Values of Young's modulus, density and elastic constant C44 for crystals of space group P-6m2

Calculations with r2SCAN in the unnamed code gave Young's modulus, density and elastic constant C44 for 20 crystals of space group P-6m2. The table collects the results.

| crystal | Young's modulus (GPa) | density (g/cm³) | C44 (GPa) |
|---|---|---|---|
| K2ZnCdP2 | 60.78 | 3.37 | 17 |
| BaAlGe | 89.44 | 4.60 | 36 |
| SiSn | 101.94 | 4.49 | 31 |
| Cu3Pd3Sn2 | 122.40 | 10.23 | 49 |
| Ga2InCuO4 | 191.66 | 6.74 | 40 |
| ScAlIn2O6 | 200.32 | 5.57 | 88 |
| Al2InCuO4 | 238.87 | 5.69 | 49 |
| Mo2SbP | 264.55 | 8.50 | 148 |
| Nb2AsP | 279.45 | 7.21 | 177 |
| TiNbAlC | 297.69 | 5.28 | 133 |
| NbAlMoC | 309.78 | 6.81 | 151 |
| TaNbP2 | 311.67 | 8.77 | 195 |
| Mo2AsP | 323.97 | 8.11 | 166 |
| HfMo3N4 | 380.67 | 10.41 | 112 |
| TaCo6W | 381.55 | 13.06 | 131 |
| NiRu3 | 390.74 | 11.66 | 124 |
| ZrHf3N4 | 422.29 | 12.09 | 128 |
| ZrNb2MoN4 | 428.84 | 8.25 | 139 |
| VWN2 | 590.19 | 11.60 | 199 |
| Ta4NbN5 | 616.01 | 13.65 | 246 |

- Of the crystals in the table, Ta4NbN5 has the highest density, at 13.65 g/cm³. The lowest density belongs to K2ZnCdP2, at 3.37 g/cm³.
- The table shows a tendency. As the Young's modulus grows, the density mostly grows as well.
- Compare TiNbAlC with Cu3Pd3Sn2. The Young's modulus of TiNbAlC is higher: 297.69 GPa against 122.40 GPa. The density of TiNbAlC is lower: 5.28 g/cm³ against 10.23 g/cm³.
- In the table, 3 crystals contain tantalum. Their mean density is 11.83 g/cm³, against 7.68 g/cm³ for the rest.

Some crystals in this set exist only on paper. Calculations of this kind cannot tell which ones can be made.